## Volume per atom and density for a set of crystals of the CsCl type

For 9 crystals of the CsCl type, volume per atom and density were calculated with BLYP using SIESTA 5.4.2. The results are given below. Mean atomic masses are derived from the formulas, not from the calculations.

\begin{tabular}{lrrr}
\hline
crystal & volume per atom (Å³) & density (g/cm³) & mean atomic mass (u) \\
\hline
TiZn & 15.9 & 5.927 & 56.62 \\
NiSi & 12.1 & 5.964 & 43.39 \\
TiRu & 15.3 & 8.104 & 74.47 \\
YAu & 23.7 & 10.002 & 142.94 \\
YIr & 21.0 & 11.115 & 140.56 \\
TiPt & 16.8 & 12.036 & 121.47 \\
ZrIr & 18.8 & 12.524 & 141.72 \\
LuIr & 19.7 & 15.462 & 183.59 \\
HfIr & 18.4 & 16.756 & 185.36 \\
\hline
\end{tabular}

Crystals with a larger volume per atom tend to have a higher mean atomic mass as well. The tendency does not hold for YIr compared with HfIr. With volume per atom values of 21.0 Å³ and 18.4 Å³, their mean atomic masses are 140.56 u and 185.36 u, so the mean atomic mass of YIr is lower. The 3 crystals that contain titanium have a mean volume per atom of 16.0 Å³. For the others the mean is 18.9 Å³.